## Crystals that contain lithium and their calculated effective electron masses

I ran PBE calculations in VASP for 10 crystals that contain lithium, and the table gives the resulting effective electron masses. The mean atomic mass is not a result of the calculations. It follows directly from the formula.

```
crystal                mean atomic mass (u)  electron mass (mₑ)
LiYTe2 (R3m)                          87.76                2.27
LiAgCl2 (R-3m)                        46.43                0.39
Li4Zn4AsP3 (P-43m)                    38.09                0.25
LiInF4 (R-3m)                         32.96                0.58
Li4Zr2SiGeO10 (P-4m2)                 26.16                1.07
Li8GePbO8 (Amm2)                      25.74                0.64
Li6TeO6 (R-3)                         20.40                0.75
NaLiPdH4 (I-4m2)                      20.05                0.41
Li2TiO3 (C2/c)                        18.29                1.02
NaLiH2S2 (Pccm)                       16.01                0.44
```

Of the crystals listed, LiYTe2 has the largest effective electron mass, at 2.27 mₑ, while Li4Zn4AsP3 has the smallest, at 0.25 mₑ. In this set of crystals, the mean atomic mass and the effective electron mass do not appear to be related in any clear way.